Elastic constant C12, minimum optical phonon frequency, longitudinal speed of sound and maximum zone-centre phonon frequency without LO shift for a set of crystals of space group P3m1

Here we present elastic constant C12, minimum optical phonon frequency, longitudinal speed of sound and maximum zone-centre phonon frequency without LO shift for 16 crystals of space group P3m1, all calculated with Stillinger-Weber in LAMMPS 22 Jul 2025.

| crystal | C12 (GPa) | min. optical phonon at Γ (cm⁻¹) | longitudinal speed of sound (km/s) | max. phonon at Γ, no LO shift (cm⁻¹) |
|---|---|---|---|---|
| Hg3TeS2 | 43.32 | 37.2 | 3.15 | 337.71 |
| Hg3Te2S | 38.49 | 32.9 | 2.95 | 320.19 |
| Zn5CdTeS5 | 86.22 | 36.2 | 5.56 | 452.11 |
| Cd6TeSeS4 | 35.17 | 36.6 | 4.41 | 369.43 |
| Cd7HgSe8 | 34.61 | 24.2 | 3.91 | 258.87 |
| Hg4Se3S | 43.51 | 32.1 | 3.18 | 335.35 |
| CdHg2Te2Se | 33.96 | 36.7 | 3.05 | 203.65 |
| Cd8TeSe3S4 | 34.45 | 27.9 | 4.31 | 367.58 |
| Hg3Te2Se | 35.07 | 32.7 | 2.84 | 203.70 |
| Zn5HgS6 | 59.38 | 32.7 | 4.74 | 465.19 |
| Cd6TeSe3S2 | 33.31 | 34.0 | 4.12 | 356.03 |
| Cd2TeS | 31.33 | 72.1 | 3.91 | 347.47 |
| ZnHg3Se2S2 | 51.26 | 35.1 | 3.63 | 412.06 |
| Zn4SeS3 | 64.04 | 59.3 | 5.26 | 464.82 |
| Cd5HgSeS5 | 37.31 | 37.3 | 4.47 | 377.15 |
| Hg3TeSeS | 39.95 | 21.2 | 3.00 | 331.23 |

At the two ends of the maximum zone-centre phonon frequency without LO shift range sit Zn5HgS6, with 465.19 cm⁻¹, and CdHg2Te2Se, with 203.65 cm⁻¹. Crystals with a higher longitudinal speed of sound tend to have a higher maximum zone-centre phonon frequency without LO shift as well.

For Cd7HgSe8 and Hg3TeS2 the pattern is reversed: Cd7HgSe8 leads in longitudinal speed of sound (3.91 km/s against 3.15 km/s), yet its maximum zone-centre phonon frequency without LO shift is lower (258.87 cm⁻¹ against 337.71 cm⁻¹). For the 13 crystals that contain sulfur, the maximum zone-centre phonon frequency without LO shift averages 379.72 cm⁻¹. The other crystals average 222.07 cm⁻¹.